# Crystals that contain manganese: calculated maximum atomic spin moments

Listed here are 10 crystals that contain manganese together with their maximum atomic spin moments, as calculated in VASP at the r2SCAN level. Before these calculations, the structures had been relaxed using PBE+U. The mean atomic mass is not a calculated result but follows directly from the formula.

```
crystal,max. spin moment of an atom (μB),mean atomic mass (u)
CaMn2B2O6 (I4/mcm),4.50,24.32
V2Mn2Fe2O9 (P-3c1),4.41,31.16
LuMnO3 (P6_3cm),3.68,55.58
MnPb4As3O13 (R3m),3.79,62.69
LiVMnO4 (Cmcm),4.49,25.26
Nb2VMn2O8 (C2/c),4.47,36.51
K2Ti2MnO7 (P2_12_12),2.73,28.41
Sr2VMn2F12 (P-1),4.57,33.18
VMnTl2F7 (Imma),4.63,58.88
YMn4Pd3O12 (Im-3),3.40,41.00
```

In this table there is no clear relation between the maximum atomic spin moment and the mean atomic mass.